## Worked example: maximum gap near the Fermi level and maximum shift of a host atom of gallium interstitials

We start with a table of 7 gallium interstitials. Its columns show the maximum gap near the Fermi level and maximum shift of a host atom, each calculated with the unnamed plane-wave code at the PBE level.

```
crystal,crystal structure,defect,max. gap near the Fermi level (eV),max. shift of a host atom (Å)
AlGaIn2O6,P-6m2,"Ga interstitial, cell of 31 atoms",0.930,1.1
GaAlN2,Cm,"Ga interstitial, cell of 49 atoms",1.217,0.9
Al5GaN6,Cm,"Ga interstitial, cell of 37 atoms",1.193,0.8
AlGa5In2N8,Pm,"Ga interstitial, cell of 33 atoms",0.893,0.9
AlGaIn2N4,I-4,"Ga interstitial, cell of 33 atoms",0.611,0.7
YGaIn2O6,R3,"Ga interstitial, cell of 41 atoms",1.183,0.5
GaN,wurtzite,"Ga interstitial, +0.75% biaxial strain in the (0001) plane, cell of 37 atoms",0.999,0.2
```

The maximum gap near the Fermi level ranges from 0.611 eV for the Ga interstitial in AlGaIn2N4 up to 1.217 eV for the Ga interstitial in GaAlN2. If you compare the maximum gap near the Fermi level with the maximum shift of a host atom, you will not find any clear pattern here. If we pick out the 4 crystals that contain indium, their average maximum gap near the Fermi level is 0.904 eV. For the others, it is 1.136 eV.